The table below lists the distance to the site's neighbours and maximum gap near the Fermi level of 19 point defects in crystals that contain zinc, all calculated with PBE in the unnamed code.

\begin{tabular}{lrrrr}
\hline
crystal & crystal structure & defect & mean distance to neighbours (Å) & max. gap near the Fermi level (eV) \\
\hline
Zn3SeS2 & P3m1 & I-doped, cell of 48 atoms & 2.7944 & 1.5 \\
ZnTe & zinc blende & 6.25\% Al & 2.7046 & 1.0 \\
Zn2Cd2TeSe3 & Pmm2 & P-doped, cell of 32 atoms & 2.4126 & 0.5 \\
Zn2TeSe & P-4m2 & S-doped, cell of 32 atoms & 2.3997 & 0.9 \\
MgMnZn2Cl8 & – & Al-doped, sheet, cell of 36 atoms & 2.3645 & 1.9 \\
MgZn2S3 & R3m & Al-doped, cell of 48 atoms & 2.3251 & 2.0 \\
MgZn5S6 & Cm & Cu-doped, cell of 36 atoms & 2.3181 & 1.9 \\
Li4Zn4AsP3 & P-43m & C-doped, cell of 48 atoms & 2.2451 & 1.2 \\
MgZnCdO3 & P3m1 & Li-doped, cell of 24 atoms & 2.2107 & 1.2 \\
Mg4ZnO5 & R-3m & Ga-doped, cell of 40 atoms & 2.1673 & 2.8 \\
Mg3ZnO4 & P2/m & Ga-doped, cell of 32 atoms & 2.1316 & 2.2 \\
ZnSnO3 & R3c & Sb-doped, cell of 40 atoms & 2.0643 & 0.9 \\
MgZn2O3 & Pmm2 & N-doped, cell of 48 atoms & 2.0228 & 0.8 \\
ZnO & wurtzite & 12.5\% Mg & 1.9864 & 1.0 \\
ZnCdGeSnO6 & R3 & Al-doped, cell of 40 atoms & 1.9516 & 1.6 \\
MgZnO2 & P-4m2 & Ga-doped, cell of 32 atoms & 1.9110 & 1.8 \\
MgZn4O5 & R3m & Ga-doped, cell of 30 atoms & 1.9095 & 0.6 \\
Mg2Zn5O7 & R3m & Al-doped, cell of 42 atoms & 1.8193 & 0.6 \\
MgZnW2O8 & P2 & P-doped, cell of 24 atoms & 1.7657 & 0.9 \\
\hline
\end{tabular}

Sorted from the largest maximum gap near the Fermi level to the smallest maximum gap near the Fermi level, the list starts with Ga-doped Mg4ZnO5 at 2.8 eV and ends with P-doped Zn2Cd2TeSe3 at 0.5 eV. For this set of crystals there is no obvious connection between the maximum gap near the Fermi level and the distance to the site's neighbours. The mean maximum gap near the Fermi level is 0.8 eV among the 3 crystals that contain tellurium and 1.4 eV among the rest.